Listed below are the calculated maximum atomic spin moments of 9 crystals that contain oxygen. The calculations were done with LDA in VASP. We did not relax the structures again. They had already been relaxed with PBEsol. No calculation is needed for the mean atomic mass, which follows from the formula.

\begin{tabular}{lrrr}
\hline
crystal & structure & mean atomic mass (u) & max. spin moment of an atom (μB) \\
\hline
TiBO3 & R-3c & 21.33 & 0.9 \\
TiVO4 & Pmn2\_1 & 27.13 & 0.8 \\
TiNbO4 & R-3m & 34.13 & 0.5 \\
Sc2FeSbO6 & Cm & 36.35 & 3.8 \\
CaY2CrO6 & R-3 & 36.59 & 1.9 \\
CoCu4O5 & P3m1 & 39.31 & 2.1 \\
CuSnO3 & R32 & 46.05 & 0.6 \\
Ba2MnFeO6 & P4/mmm & 48.14 & 2.7 \\
CuPb2TeO6 & I4/m & 70.15 & 0.6 \\
\hline
\end{tabular}

We find no clear connection between the maximum atomic spin moment and the mean atomic mass for these crystals. The maximum atomic spin moment ranges from 0.5 μB for TiNbO4 to 3.8 μB for Sc2FeSbO6.